This table covers 12 point defects in crystals that contain gold. Its columns give the distance to the site's neighbours and change in volume per atom, computed with PBEsol using GPAW 26.7.0.

```
crystal    crystal structure                      defect  mean distance to neighbours (Å)  change in volume (%)
RbAu               CsCl type                    12.5% Pt                            3.446                 −1.99
BaAuAs              P6_3/mmc  Ca-doped, cell of 24 atoms                            3.376                 −2.05
Ga4In2Au3              P-3m1                      25% Zn                            2.873                 −1.77
ScAuSn          half-Heusler  Bi-doped, cell of 24 atoms                            2.860                  1.08
MgGaAu                 P-62m                    16.7% In                            2.855                  4.35
Li2Ag3Au3              P-6m2                      25% Ga                            2.842                  0.63
GaInAu          half-Heusler  Pb-doped, cell of 24 atoms                            2.819                  1.16
Ta3Au                  Pm-3n                      25% Zn                            2.794                 −0.67
AuSn4                   Ccce                      25% Pt                            2.794                 −1.31
AuPt7                  Fm-3m                    14.3% Pd                            2.783                 −0.46
Cu3Au                  P-6m2                      25% Pt                            2.696                 −1.32
AlGaAu                  R-3m  Cu-doped, cell of 24 atoms                            2.512                 −1.72
```

In the table, RbAu with 12.5% Pt has the largest distance to the site's neighbours. That value is 3.446 Å. At the other end sits Cu-doped AlGaAu, with 2.512 Å. For these crystals, the change in volume per atom and the distance to the site's neighbours show no clear link.